The table below lists the mean nearest-neighbour distance, formation energy, elastic constant C11 and elastic constant C13 of 8 crystals of space group P4/mmm that contain nitrogen. All values were calculated with PBE in Quantum ESPRESSO.

| crystal | mean nearest-neighbour distance (Å) | formation energy (eV/atom) | C11 (GPa) | C13 (GPa) |
|---|---|---|---|---|
| ZrHfN2 | 2.28 | -1.74 | 455 | 112.97 |
| YScN2 | 2.36 | -1.74 | 353 | 90.01 |
| YSc2AlN4 | 2.10 | -1.54 | 355 | 106.69 |
| ScAlN2 | 2.16 | -1.41 | 465 | 130.01 |
| YSc2GaN4 | 2.14 | -1.30 | 332 | 118.95 |
| YSc2InN4 | 2.29 | -1.24 | 339 | 113.45 |
| La2PN | 2.86 | -1.18 | 155 | 41.94 |
| CaAg2IN | 2.51 | -0.22 | 90 | 42.57 |

Of the crystals in the table, ScAlN2 had the highest elastic constant C11, at 465 GPa, and CaAg2IN the lowest, at 90 GPa. On the whole, the formation energy decreased as the elastic constant C11 increased, so that crystals with a higher elastic constant C11 mostly had a lower formation energy.

An exception to this tendency was ScAlN2: its elastic constant C11 was higher than that of YScN2 (465 GPa against 353 GPa), yet its formation energy was higher (-1.41 eV/atom against -1.74 eV/atom). Separating the 5 crystals that contain scandium from the others gave a mean elastic constant C11 of 369 GPa for the former and 233 GPa for the latter.